We calculated the band gap, volume per atom and density of 14 crystals that contain gallium. The method was PBEsol, and the program was SIESTA. The results are in the table.

```
crystal,band gap (eV),volume per atom (Å³),density (g/cm³)
ScAlGa2P4 (I2_12_12_1),1.3,21.766,3.20
AlGaIn6N8 (Cm),0.2,14.473,6.44
GaN (WC type),0.0,10.200,6.82
Ga5AsP4 (R3m),1.3,21.049,4.32
Ga3InAsPN2 (Cm),0.0,17.180,5.53
Al3Ga2N5 (R3m),2.9,10.928,4.41
Ga2InSbP2 (Imm2),0.0,24.779,4.89
GaTlSeO (Pmm2),0.0,22.450,6.82
AlGa2InSe6 (R3),0.0,22.509,5.57
GaGeBiS4 (I-4m2),0.0,21.433,5.31
Li2Ga2Te3Se (Fmm2),0.5,27.747,4.60
ZnAlGaO4 (R3m),2.0,10.408,5.15
LiGaSe2 (P-4m2),1.3,23.112,4.21
GaInCu2O4 (P-3m1),0.4,12.413,6.28
```

The 4 crystals that contain phosphorus had a mean density of 4.49 g/cm³. The others averaged 5.56 g/cm³. A larger band gap generally went with a lower density. This was a tendency, not a strict rule. Compare GaInCu2O4 with Ga2InSbP2. The band gap of GaInCu2O4 was 0.4 eV, that of Ga2InSbP2 was 0.0 eV. The density came to 6.28 g/cm³ and 4.89 g/cm³. So the density of GaInCu2O4 was higher, against the tendency. AlGaIn6N8 was another exception. Its band gap was larger than that of GaGeBiS4 (0.2 eV against 0.0 eV). Yet its density was higher than that of GaGeBiS4 (6.44 g/cm³ against 5.31 g/cm³).